# Calculated values of density and volume per atom for crystals of the Cu3Au type

The density and volume per atom of 6 crystals of the Cu3Au type were computed at the PBE level with the unnamed code. The table below gives the results. The mean atomic masses were derived from the formulas alone.

| crystal | mean atomic mass (u) | density (g/cm³) | volume per atom (Å³) |
|---|---|---|---|
| CsBe3 | 40.0 | 2.67 | 24.9 |
| Ti3Br | 55.9 | 5.45 | 17.0 |
| WF3 | 60.2 | 9.76 | 10.2 |
| Sn3As | 107.8 | 6.92 | 25.9 |
| TiW3 | 149.8 | 15.08 | 16.5 |
| CrOs3 | 155.7 | 18.76 | 13.8 |

Of all entries, Sn3As gave the largest volume per atom (25.9 Å³) and WF3 the smallest (10.2 Å³). Where the density was higher, the volume per atom was usually smaller.

Against this, Sn3As had a higher density than CsBe3 (6.92 g/cm³ and 2.67 g/cm³), while its volume per atom was larger (25.9 Å³ and 24.9 Å³). Although its volume per atom was larger, Sn3As had the higher density of the two. This followed from its higher mean atomic mass (107.8 u for Sn3As, 40.0 u for CsBe3), since density is mean atomic mass over volume per atom.